Crystals of three elements: maximum atomic spin moment and Fermi velocity

Using VASP and rSCAN, I worked out the maximum atomic spin moment and Fermi velocity of 9 crystals of three elements. The results are gathered in the table. All structures were first relaxed with PBE, and the calculations start from those. I include the mean atomic mass for reference. It depends only on the formula.

| crystal | max. spin moment of an atom (μB) | mean atomic mass (u) | mean Fermi velocity (×10⁵ m/s) |
|---|---|---|---|
| MnAlAu2 (Heusler) | 4.055 | 118.97 | 9.180 |
| Mn2NiAu (P4/mmm) | 3.996 | 91.38 | 5.694 |
| MnAlGa2 (Heusler) | 3.957 | 55.34 | 8.506 |
| Zr2MnAl (Heusler) | 3.842 | 66.09 | 2.156 |
| MnFeNi2 (C2/m) | 3.439 | 57.04 | 2.914 |
| FeCoNi2 (Cmmm) | 3.000 | 58.04 | 4.091 |
| NbMnP2 (P-3m1) | 2.724 | 52.45 | 3.659 |
| AlCo2Ni (I4/mmm) | 1.669 | 50.89 | 2.688 |
| GaCuO2 (P3m1) | 0.180 | 41.32 | 1.713 |

I see a general tendency for the Fermi velocity to be higher when the maximum atomic spin moment is larger. It is a tendency, not a law. The tendency does not hold for Zr2MnAl compared with NbMnP2. Although the maximum atomic spin moment of Zr2MnAl is larger (3.842 μB against 2.724 μB), its Fermi velocity, 2.156 ×10⁵ m/s, is lower than the 3.659 ×10⁵ m/s of NbMnP2. Nearly equal maximum atomic spin moments need not mean similar Fermi velocities. MnAlAu2 has 4.055 μB and 9.180 ×10⁵ m/s, Mn2NiAu has 3.996 μB and 5.694 ×10⁵ m/s.